Calculated band gaps of crystals of space group P-4m2 that contain selenium

For 6 crystals of space group P-4m2 that contain selenium, we calculated the band gaps with DD-RSH-CAM, using VASP, and the results are collected in the table below. The crystal structures used here had been relaxed beforehand with a different method, r2SCAN. No calculation is needed for the mean atomic mass, which follows from the formula of each crystal.

| crystal | band gap (eV) | mean atomic mass (u) |
|---|---|---|
| Cd2TeSe | 1.19 | 107.85 |
| AlAgSe2 | 2.09 | 73.20 |
| MgZnSe2 | 3.43 | 61.91 |
| Al3CuAs2Se2 | 2.32 | 56.53 |
| Ca2SeS | 4.92 | 47.80 |
| Mg2SeS | 4.57 | 39.91 |

Crystals with a larger band gap tend to have a lower mean atomic mass. The trend does not hold for MgZnSe2 and Al3CuAs2Se2. Although the band gap of MgZnSe2, 3.43 eV, is larger than that of Al3CuAs2Se2, 2.32 eV, its mean atomic mass is higher, at 61.91 u against 56.53 u. The band gap ranges from 1.19 eV for Cd2TeSe up to 4.92 eV for Ca2SeS.